### Results for point defects in crystals that contain copper: change in volume per atom and distance to the site's neighbours

This table holds the change in volume per atom and distance to the site's neighbours of 7 point defects in crystals that contain copper. All values were computed in CP2K 2026.2 at the optB88-vdW level.

| crystal | crystal structure | defect | change in volume (%) | mean distance to neighbours (Å) |
|---|---|---|---|---|
| CuAgHgSnTe4 | I-4 | Mg-doped, cell of 40 atoms | 1.67 | 2.830 |
| InCuSe2 | I-42d | 12.5% Si | −1.20 | 2.464 |
| SrCuP | P6_3/mmc | 25% Ni | −1.26 | 2.361 |
| Nb2Al3Cu | P6_3/mmc | 25% Pd | 0.81 | 2.531 |
| Nb2AlCu | Pmmm | 25% Zn, +1% biaxial strain in the (001) plane | 0.64 | 2.839 |
| In3CuP2Te2 | P-4m2 | S-doped, cell of 32 atoms | 1.00 | 2.700 |
| LiGa2CuSe4 | I-4 | Si-doped, cell of 32 atoms | 0.55 | 2.479 |

In most cases a crystal whose change in volume per atom is larger than another's also has a distance to the site's neighbours that is larger. Compare S-doped In3CuP2Te2 and Nb2AlCu with 25% Zn: the change in volume per atom is 1.00 % for S-doped In3CuP2Te2 and 0.64 % for Nb2AlCu with 25% Zn, while the distance to the site's neighbours is 2.700 Å and 2.839 Å. So here the larger change in volume per atom goes with the smaller distance to the site's neighbours.